### Calculated mean nearest-neighbour distance, interlayer binding energy and layer spacing of sheets that contain selenium

This table holds the mean nearest-neighbour distance, interlayer binding energy and layer spacing that I calculated for 14 sheets that contain selenium. The calculations were done with PBE+D3(BJ) in GPAW.

\begin{tabular}{lrrrr}
\hline
crystal & form & mean nearest-neighbour distance (Å) & binding energy of the two layers (J/m²) & layer spacing (Å) \\
\hline
VTeSe & parallel, Se over a hollow & 2.5527 & 0.5720 & 6.4202 \\
MoSe2 & parallel, Se over a hollow & 2.5274 & 0.5356 & 6.3549 \\
PtSeS & parallel, Se over Pt & 2.4440 & 0.4359 & 5.4677 \\
WTeSe & parallel, Te over Se & 2.6029 & 0.3824 & 7.3015 \\
ScBiTeSe2 & turned 180°, Te over a deeper Se & 2.8252 & 0.3758 & 9.8107 \\
Bi2Te2Se & parallel, Te over Bi & 3.0479 & 0.3735 & 10.2770 \\
GeSeS & turned 180°, Se over Se & 2.4787 & 0.3552 & 5.7977 \\
TiSeS & parallel, S over Se & 2.4533 & 0.3470 & 6.3439 \\
In2SeS & parallel, S over a hollow & 2.5932 & 0.2929 & 8.2054 \\
HfTeSe & turned 180°, Te over Se & 2.7373 & 0.2915 & 7.0284 \\
ScSbTeSe2 & turned 180°, Te over Se & 2.7987 & 0.2682 & 10.3877 \\
ScGeSbSe4 & parallel, Se over Se & 2.6711 & 0.2606 & 13.4182 \\
InSbTeSe2 & parallel, Te over Se & 2.8432 & 0.2502 & 10.3739 \\
Bi2Se2S & parallel, Se over Se & 2.8727 & 0.2239 & 10.3764 \\
\hline
\end{tabular}

The layer spacing and the mean nearest-neighbour distance tend to rise together: a larger layer spacing usually comes with a larger mean nearest-neighbour distance. This does not hold for ScGeSbSe4 and Bi2Te2Se. Although ScGeSbSe4 has the larger layer spacing (13.4182 Å against 10.2770 Å), its mean nearest-neighbour distance of 2.6711 Å is smaller than that of Bi2Te2Se, 3.0479 Å. The largest value of mean nearest-neighbour distance in this set, 3.0479 Å, is that of Bi2Te2Se. The smallest, 2.4440 Å, is that of PtSeS.